### Band gap, electron affinity and ionisation energy across sheets that contain gallium

Here we give the band gap, electron affinity and ionisation energy for 6 sheets that contain gallium. These are calculated values, obtained with r2SCAN in VASP 6.6.1. Before these calculations, all structures were relaxed with a different method, PBE+D3(BJ).

| crystal | form | band gap (eV) | electron affinity (eV) | ionisation energy (eV) |
|---|---|---|---|---|
| Ga4TeSe3 | 2 layers | 1.562 | 4.11 | 5.7 |
| GaSe | turned 180°, Se over a hollow | 1.900 | 3.81 | 5.7 |
| Ga4Te2SeS | single layer | 1.779 | 3.99 | 5.8 |
| Ga2SeS | 2 layers | 2.179 | 3.67 | 5.9 |
| GaS | 2 layers | 2.396 | 3.84 | 6.2 |
| LiGaCl4 | 3 layers | 3.804 | 4.35 | 8.2 |

Where the ionisation energy is higher, the band gap is usually larger too. Compare Ga4Te2SeS and GaSe. The ionisation energy of Ga4Te2SeS (5.8 eV) is higher than that of GaSe (5.7 eV), but the band gap of Ga4Te2SeS (1.779 eV) is smaller than that of GaSe (1.900 eV).